Worked example: mean nearest-neighbour distance and surface energy of films with (100) faces that contain arsenic

The table below lists the calculated mean nearest-neighbour distance and surface energy of 11 films with (100) faces that contain arsenic, obtained with MACE-MPA-0 in MACE 0.3.16.

```
crystal        crystal structure    film  mean nearest-neighbour distance (Å)  surface energy (J/m²)
AuSnAs(100)                   C2  10.0 Å                               2.6007                  0.332
Ga3AsN2(100)                Imm2   3.4 Å                               1.9639                  0.366
Ga3As2N(100)                Imm2   7.5 Å                               2.1035                  0.408
In2SbAs(100)              Pmn2_1   6.8 Å                               2.6931                  0.424
RuAsN(100)                Pmn2_1   7.1 Å                               1.9394                  0.583
InPt2As(100)              Pmn2_1   3.7 Å                               2.5346                  0.597
Ga6AsP5(100)                  C2  11.8 Å                               2.3650                  0.737
CaNi2As2(100)             I4/mmm   4.1 Å                               2.4075                  0.786
Al3AsN2(100)                Imm2   4.9 Å                               1.9604                  1.245
NiRhAs(100)               P4/nmm   3.6 Å                               2.3955                  1.286
FeAs2(100)                  Pnnm  10.5 Å                               2.3060                  1.811
```

Reading down the column, FeAs2(100) has the highest surface energy, 1.811 J/m², and AuSnAs(100) the lowest, 0.332 J/m². Within this table, surface energy and mean nearest-neighbour distance show no clear relation.